For 16 point defects in crystals that contain phosphorus, the change in volume per atom and distance to the site's neighbours were calculated with PBE using the unnamed plane-wave code, and the results are collected in the table below.

| crystal | crystal structure | defect | change in volume (%) | mean distance to neighbours (Å) |
|---|---|---|---|---|
| NaSrIn3P4 | P-43m | Hg-doped, cell of 36 atoms | 1.40 | 2.58 |
| Al5As2P3 | R3m | Sn-doped, cell of 40 atoms | 1.34 | 2.61 |
| Al4SbAs2P | P-42m | Ge-doped, cell of 32 atoms | 0.99 | 2.49 |
| In3AsP2 | P3m1 | Si-doped, cell of 24 atoms | 0.62 | 2.59 |
| In6SbAs2P3 | P31m | Sn-doped, cell of 36 atoms | 0.59 | 2.69 |
| In2AsP | P-4m2 | S-doped, cell of 32 atoms | 0.44 | 2.68 |
| GaInAsP | Cm | 11.1% Si | 0.21 | 2.51 |
| LaFe4P12 | Im-3 | S-doped, cell of 34 atoms | 0.04 | 2.33 |
| Ga2InAs2P | P3m1 | Si-doped, cell of 24 atoms | 0.03 | 2.39 |
| SrHgPBr | Pmm2 | Se-doped, cell of 32 atoms | -0.16 | 2.71 |
| Ga4SbAsP2 | R3m | Sn-doped, cell of 32 atoms | -0.31 | 2.60 |
| Ga5As4P | R3m | Fe-doped, cell of 30 atoms | -0.62 | 2.37 |
| Y3ZnTlP4 | P-43m | Pb-doped, cell of 36 atoms | -1.04 | 2.99 |
| CoWP | Pnma | 25% V | -1.56 | 2.75 |
| NaSnP | P6_3mc | Al-doped, cell of 24 atoms | -1.84 | 2.41 |
| Ga3As2P | Cm | N-doped, cell of 36 atoms | -2.84 | 2.09 |

Among these crystals, the change in volume per atom is largest for Hg-doped NaSrIn3P4 (1.40 %) and smallest for N-doped Ga3As2P (-2.84 %). The change in volume per atom does not appear to follow the distance to the site's neighbours in any consistent way across this set of crystals. Separating the 6 crystals that contain indium from the remainder gives mean values of the change in volume per atom of 0.55 % and -0.60 %, respectively. In distance to the site's neighbours, Hg-doped NaSrIn3P4 and Sn-doped Ga4SbAsP2 are almost equal, at 2.58 Å and 2.60 Å. In change in volume per atom, by contrast, they differ distinctly, at 1.40 % and -0.31 %.